## Worked example: distance to the site's neighbours, change in volume per atom and substitution energy of point defects in crystals that contain selenium

The table below lists the calculated distance to the site's neighbours, change in volume per atom and substitution energy of 9 point defects in crystals that contain selenium, obtained with PET-OMat-S+D3(BJ) in UPET 0.3.1.

```
crystal	crystal structure	defect	mean distance to neighbours (Å)	change in volume (%)	substitution energy (eV)
BiSb3Te3Se3	P1	Pb-doped, cell of 30 atoms	3.14	-0.051	-0.4
TiSn2Se5S	P3m1	Cl-doped, cell of 36 atoms	2.76	-0.470	-1.0
Ga2In2Se3S	P3m1	Pd-doped, cell of 32 atoms	2.51	-1.838	1.8
GaInSeS	R3m	Cd-doped, cell of 28 atoms	2.63	-0.597	0.7
CdSe	zinc blende	Ag-doped, cell of 32 atoms	2.61	-0.423	1.5
MgSe	zinc blende	Ni-doped, cell of 54 atoms	2.43	-0.830	3.1
WTeSe	P6_3mc	Mo-doped, −1.5% biaxial strain in the (0001) plane, cell of 24 atoms	2.62	-0.159	-0.5
BiSe	P-3m1	Sb-doped, cell of 36 atoms	2.92	-0.428	0.3
WSe2	P6_3/mmc	Ge-doped, cell of 54 atoms	2.58	0.804	3.4
```

- Reading down the column, Ge-doped WSe2 has the highest substitution energy, 3.4 eV, and Cl-doped TiSn2Se5S the lowest, -1.0 eV.
- If the rows are compared pairwise, the one with the higher substitution energy usually has the smaller distance to the site's neighbours.
- Against the tendency, Pb-doped BiSb3Te3Se3 combines a higher substitution energy than Cl-doped TiSn2Se5S (-0.4 eV against -1.0 eV) with a distance to the site's neighbours that is larger (3.14 Å against 2.76 Å).